### Calculated lattice parameter a and elastic constant C13 of crystals of space group P6_3/mmc that contain tin

The table below gives the lattice parameter a and elastic constant C13 of 8 crystals of space group P6_3/mmc that contain tin, calculated with PBEsol in the unnamed code.

| crystal | a (Å) | C13 (GPa) |
|---|---|---|
| Sn | 4.61 | 20.33 |
| Mg2PtSn | 4.60 | 26.61 |
| Pt2Sn3 | 4.35 | 80.60 |
| MnNiSn | 4.31 | 53.98 |
| ZrNi2Sn | 4.23 | 103.40 |
| Zr2SnC | 3.34 | 95.42 |
| Nb2SnC | 3.23 | 136.45 |
| V2SnC | 3.08 | 126.95 |

The highest elastic constant C13 in the table belongs to Nb2SnC, at 136.45 GPa, and the lowest to Sn, at 20.33 GPa. Where the lattice parameter a is larger, the elastic constant C13 is generally lower.

One departure from the tendency involves Pt2Sn3 and MnNiSn. Although Pt2Sn3 has the larger lattice parameter a of the two, at 4.35 Å against 4.31 Å, its elastic constant C13 of 80.60 GPa is higher than the 53.98 GPa of MnNiSn. Of the crystals listed, 3 contain carbon. Their mean elastic constant C13 is 119.61 GPa, compared with 56.98 GPa for the others.